**Calculated minimum direct gaps for a set of crystals that contain carbon**

The following table summarizes calculated minimum direct gaps for 7 crystals that contain carbon. The calculations employed rVV10 as implemented in VASP 6.6.1. The crystal structures were relaxed beforehand with PBE. The mean atomic mass listed in the table is derived from the composition rather than from the calculations.

```
crystal,structure,minimum direct gap (eV),mean atomic mass (u)
SiC,P6_3mc,3.3,20.0
GeC,P6_3mc,3.0,42.3
HfSiC2,P6_3mc,1.1,57.6
TiSiC2,P6_3mc,1.0,25.0
ZrSiC2,P6_3mc,0.7,35.8
SnC,P6_3mc,0.6,65.4
TiSiC2,P-4m2,0.4,25.0
```

The present results reveal no clear association between mean atomic mass and minimum direct gap. Descending one group of the periodic table, as in SiC 3.3 eV, GeC 3.0 eV, SnC 0.6 eV, the minimum direct gap falls monotonically.